Effective electron mass and minimum direct gap in a set of crystals that contain tantalum

The table below lists the effective electron mass and minimum direct gap of 6 crystals that contain tantalum, as calculated with PW91 in GPAW 26.7.0. Structural relaxation was carried out beforehand, with PBE.

| crystal | structure | electron mass (mₑ) | minimum direct gap (eV) |
|---|---|---|---|
| Li2TaCo3O8 | R-3m | 1.3 | 0.96 |
| Li2TaPO6 | R3 | 1.2 | 3.91 |
| LiTaO3 | R3c | 1.1 | 3.77 |
| Li16Ta2N8O | R-3 | 0.8 | 3.53 |
| Li2TaAsO6 | R3 | 0.7 | 3.13 |
| Li2TaSbO6 | R3 | 0.7 | 3.37 |

Knowing the minimum direct gap of a crystal in this table does not allow a reliable estimate of its effective electron mass.